The following table presents calculated values of the shear modulus, elastic constant C44 and mean nearest-neighbour distance for 10 crystals of space group Fm-3m. The calculations were performed in UPET 0.3.1 with PET-OMAD-S.

```
crystal     shear modulus (GPa)  C44 (GPa)  mean nearest-neighbour distance (Å)
LiW2O6                      115      63.64                                2.005
Ba2NbAlO6                    96     119.43                                2.139
K2TaAsO6                    134     120.66                                2.059
ZnWPb2O6                     47      50.94                                2.116
K2SeBr6                       7       8.83                                2.807
Li3Ge                        22      40.17                                2.673
NaSbF6                        9       4.28                                1.959
NaAsF6                        9       3.97                                1.845
NaPF6                         9       4.30                                1.714
Cs2AgBiBr6                    9       7.21                                3.003
```

A tendency can be observed for the shear modulus to be higher in crystals whose elastic constant C44 is higher, though not without exceptions. The tendency does not hold for K2SeBr6 and NaSbF6. The elastic constant C44 is 8.83 GPa for K2SeBr6 and 4.28 GPa for NaSbF6, but the shear modulus of K2SeBr6, 7 GPa, is lower than the 9 GPa of NaSbF6.